## Crystals that contain iron: degree of spin polarisation near the Fermi level and density of states near the Fermi level

The table below covers 11 crystals that contain iron. For each one it gives the degree of spin polarisation near the Fermi level and density of states near the Fermi level as I computed them with PBE in VASP 6.6.1.

| crystal | structure | degree of spin polarisation (%) | DOS within 0.2 eV of the Fermi level (states/eV per atom) |
|---|---|---|---|
| FeNi3 | Cu3Au type | 63 | 0.8 |
| FeCo | Imma | 60 | 0.7 |
| FeO | rock salt | 100 | 0.7 |
| Fe5Pt | Cmmm | 52 | 0.6 |
| FeCo | CsCl type | 65 | 0.7 |
| MnFeNiPt | Pmmm | 52 | 1.1 |
| Fe4Ni | C2/m | 27 | 0.9 |
| FeB | Cmcm | 42 | 0.8 |
| Fe3Co2Pt | Cmmm | 74 | 1.0 |
| Fe3Co2 | C2/m | 61 | 0.6 |
| Fe3Ni2 | Immm | 64 | 0.9 |

For these entries the degree of spin polarisation near the Fermi level and the density of states near the Fermi level look unrelated, at least without a clear trend one way or the other. FeO has the highest degree of spin polarisation near the Fermi level in the table at 100 %, and Fe4Ni has the lowest degree of spin polarisation near the Fermi level at 27 %.